### Calculated elastic constants C13 for a set of crystals that contain germanium

Below are 12 crystals that contain germanium with their elastic constants C13. The values were calculated with PBEsol, using the unnamed code. Unlike the other columns, the mean atomic mass follows directly from the formula.

```
crystal             mean atomic mass (u)  C13 (GPa)
MgGeS3 (R-3)                          39       44.5
Hf2SiGeO8 (I-4)                       49      148.7
GeSn4 (R-3m)                         109       25.4
Pt4GeTe5 (R-3m)                      149       97.0
TiVGe (P-62m)                         57      116.6
ZnCu2GeTe4 (I-42m)                    97       46.1
Sc2GeS (R-3m)                         49       68.1
Hg2GeSnAs4 (I-4)                     112       47.2
TiNiGe (P-62m)                        60      133.9
HfGeS4 (I4_1/a)                       63       63.5
Sr6GeSN2 (P4/mmm)                     66       20.1
TiNbGe (P-62m)                        71      132.2
```

Hf2SiGeO8 has the highest elastic constant C13 in the table (148.7 GPa). The lowest elastic constant C13 belongs to Sr6GeSN2 (20.1 GPa). For this set, the mean atomic mass and the elastic constant C13 appear unrelated. Split the table by whether the crystals contain titanium: the 3 that do average 127.6 GPa in elastic constant C13, the others 62.3 GPa.